Using CP2K with LDA, we computed effective electron mass and band gap for 11 crystals of three elements. The values follow. The geometries come from an earlier rVV10 relaxation. LDA usually gives band gaps smaller than measured.

| crystal | electron mass (mₑ) | band gap (eV) |
|---|---|---|
| Ga2Ge2O5 (P-3m1) | 0.19 | 0.619 |
| Sn2SeS (Amm2) | 0.20 | 0.326 |
| Ge2SeS (Amm2) | 0.27 | 0.605 |
| GePbO2 (P4/nmm) | 0.36 | 1.117 |
| AlBN2 (Amm2) | 0.48 | 2.670 |
| MgSn3O4 (P4mm) | 0.50 | 1.259 |
| B6PN5 (R32) | 0.68 | 1.705 |
| AlB3N4 (Amm2) | 0.86 | 2.422 |
| H3CF (P2_1/c) | 1.14 | 7.093 |
| H3CBr (P2_1/c) | 1.15 | 4.063 |
| H3CCl (P2_1/c) | 1.28 | 5.133 |

Of all entries, H3CCl has the largest effective electron mass, at 1.28 mₑ, and Ga2Ge2O5 the smallest, at 0.19 mₑ. A larger band gap mostly goes with a larger effective electron mass.

Compared with B6PN5, AlBN2 has a larger band gap (2.670 eV, 1.705 eV) and still a smaller effective electron mass (0.48 mₑ, 0.68 mₑ). Averaged over the 3 crystals that contain carbon, the effective electron mass is 1.19 mₑ. For the rest it is 0.44 mₑ.